**Surface energy and mean nearest-neighbour distance of films that contain germanium**

Take 11 films that contain germanium. Their surface energy and mean nearest-neighbour distance were worked out with MACE-MPA-0 in MACE, and that is what the table shows.

| crystal | crystal structure | film | surface energy (J/m²) | mean nearest-neighbour distance (Å) |
|---|---|---|---|---|
| ZnGeN2(100) | Pna2_1 | 5.4 Å | 1.40 | 1.8388 |
| MgGeO3(10-11) | R-3 | 8.2 Å | 1.53 | 1.8488 |
| GeSnO4(010) | Cmmm | 10.0 Å | 1.09 | 1.9591 |
| Ni2SiGe(010) | Pmc2_1 | 5.7 Å | 1.85 | 2.2679 |
| Ni6Ge2P(10-10) | P-62m | 5.3 Å | 1.61 | 2.2940 |
| CoPtSiGe(100) | Pmn2_1 | 3.5 Å | 1.18 | 2.3507 |
| NiPdGe(100) | P4/nmm | 7.3 Å | 1.36 | 2.4227 |
| NiRuGe2(100) | P2_1 | 4.8 Å | 1.21 | 2.4727 |
| RhGe(001) | P2_13 | 7.3 Å | 1.14 | 2.5187 |
| Mo2Si3Ge(010) | Amm2 | 4.6 Å | 1.77 | 2.5627 |
| TiVGe4(110) | F222 | 8.5 Å | 1.58 | 2.5698 |

Sorting by mean nearest-neighbour distance leaves the surface energies scattered, so for this set there is no clear link between them. Of all the crystals here, the mean nearest-neighbour distance is largest for TiVGe4(110) (2.5698 Å) and smallest for ZnGeN2(100) (1.8388 Å).